**Crystals of three elements: minimum direct gaps**

PySCF calculations with LDA give the minimum direct gaps of the 9 crystals of three elements listed here. Structures were relaxed beforehand with PBE. Unlike the other columns, the mean atomic mass is fixed by the formula alone.

| crystal | structure | mean atomic mass (u) | minimum direct gap (eV) |
|---|---|---|---|
| Si7SnC8 | P3m1 | 25.71 | 2.7 |
| CdZnS2 | P-4m2 | 60.48 | 1.0 |
| TaAsO4 | Cmmm | 53.31 | 1.5 |
| AlGa5P6 | P3m1 | 46.79 | 1.2 |
| LiInO2 | P-6m2 | 38.44 | 0.6 |
| Al2InAs3 | Cmc2_1 | 65.59 | 0.8 |
| Si7GeC8 | P3m1 | 22.83 | 3.4 |
| Si7PbC8 | P3m1 | 31.24 | 1.1 |
| AlBN2 | P3m1 | 16.45 | 4.9 |

Crystals with a higher mean atomic mass mostly have a smaller minimum direct gap. One departure: CdZnS2 exceeds LiInO2 in mean atomic mass (60.48 u against 38.44 u), while its minimum direct gap of 1.0 eV is larger than the 0.6 eV of LiInO2.